For 12 crystals of four elements, the Poisson's ratios were calculated with PET-OMAD-S, using UPET, and are listed in the table. The column for mean atomic mass needs no calculation, since the formula determines it.

```
crystal     structure  Poisson's ratio  mean atomic mass (u)
BaSrFe4P4        Cmmm            0.237                  57.2
ScZr3B2C4        Amm2            0.268                  38.8
CsKSn2P2         P3m1            0.268                  78.6
GePbBi2Te5         P1            0.273                 148.4
NaTlSb2S4        C2/m            0.288                  74.9
Be2HgTe2Se      I-4m2            0.293                  92.1
Zn4TeSe2S          Cm            0.302                  72.4
Sn2Pb2Se3S     I4/mmm            0.303                 115.1
ZrTiMo2Si4       Pmm2            0.309                  55.4
TiWSiGe          Pmm2            0.327                  83.1
AlIn2Cu3O6       C2/m            0.337                  45.3
ZnCd6Te6Se         Cm            0.343                 113.2
```

The Poisson's ratio is highest for ZnCd6Te6Se and lowest for BaSrFe4P4, with values of 0.343 and 0.237. There is no clear connection between the Poisson's ratio and the mean atomic mass of these crystals.